### The density and mean nearest-neighbour distance of crystals that contain nitrogen

Listed below are 7 crystals that contain nitrogen together with their density and mean nearest-neighbour distance, as calculated in tblite 0.8.0 at the GFN1-xTB level. The mean atomic mass in the table is not a calculated result. It follows directly from the chemical formula.

```
crystal          density (g/cm³)  mean nearest-neighbour distance (Å)  mean atomic mass (u)
B7PN6 (I-4m2)               3.39                               1.6145                  13.6
TiSi5N8 (F-43m)             3.93                               1.8642                  21.5
B7Sb2N5 (I-4m2)             4.91                               1.6878                  27.8
B4As3N (R3m)                5.12                               1.8756                  35.3
Si2PbN4 (I-42d)             6.04                               1.8125                  45.6
YGa6InN8 (C2/m)             6.98                               2.1195                  45.9
Ga5As4N (R3m)               5.07                               2.3544                  66.2
```

The highest density in the table belongs to YGa6InN8, at 6.98 g/cm³, and the lowest to B7PN6, at 3.39 g/cm³. As a general trend, a crystal with a higher density tends to have a higher mean atomic mass too. One case running against this is Si2PbN4, whose density (6.04 g/cm³) exceeds that of Ga5As4N (5.07 g/cm³) while its mean atomic mass (45.6 u) is lower than that of Ga5As4N (66.2 u). Why is Ga5As4N less dense than Si2PbN4 when its atoms are heavier? Because each atom occupies more space, 21.7 Å³ against 12.5 Å³. As density is mean atomic mass over volume per atom, that settles it. Of the crystals in the table, 3 contain boron. Their density averages 4.47 g/cm³, against 5.50 g/cm³ for the others. The density hardly separates B4As3N (5.12 g/cm³) from Ga5As4N (5.07 g/cm³). The mean atomic mass, by contrast, does: 35.3 u against 66.2 u.